# Band gap, effective electron mass and effective hole mass calculated for crystals of space group I-42m

The 10 crystals of space group I-42m in the table below were treated with PBE in SIESTA 5.4.2, and their calculated band gap, effective electron mass and effective hole mass are listed. The crystal structures used in these calculations had previously been relaxed with PBEsol. Mean atomic masses were computed from the chemical formulae and do not depend on the calculations.

| crystal | band gap (eV) | electron mass (mₑ) | mean atomic mass (u) | hole mass (mₑ) |
|---|---|---|---|---|
| HfAl2PbO6 | 2.45 | 0.985 | 54 | 0.8 |
| LaYAl2O6 | 3.69 | 0.635 | 38 | 1.1 |
| TiCdCu2S4 | 0.75 | 0.824 | 52 | 1.0 |
| ZrHf3Se8 | 0.62 | 0.179 | 105 | 0.3 |
| ZrHf3S8 | 0.96 | 0.227 | 74 | 0.4 |
| KHf2BiO6 | 2.32 | 0.457 | 70 | 1.5 |
| SrHfAl2O6 | 3.29 | 1.162 | 42 | 1.0 |
| LiHf2SbO6 | 1.79 | 0.484 | 58 | 1.4 |
| CaLi2SiO4 | 5.51 | 0.492 | 18 | 2.2 |
| BaHfAl2O6 | 3.47 | 1.711 | 47 | 1.0 |

A larger effective electron mass is, on the whole, accompanied by a lower mean atomic mass. This tendency is not without exceptions. HfAl2PbO6 has a larger effective electron mass than CaLi2SiO4 (0.985 mₑ against 0.492 mₑ), yet its mean atomic mass is higher (54 u against 18 u).

The effective electron mass of LiHf2SbO6 (0.484 mₑ) is close to that of CaLi2SiO4 (0.492 mₑ), whereas their mean atomic masses differ appreciably (58 u and 18 u). Averaged over the 4 crystals that contain aluminium, the effective electron mass is 1.123 mₑ. For the other crystals the mean is 0.444 mₑ. Values of the effective electron mass range from 0.179 mₑ for ZrHf3Se8 to 1.711 mₑ for BaHfAl2O6.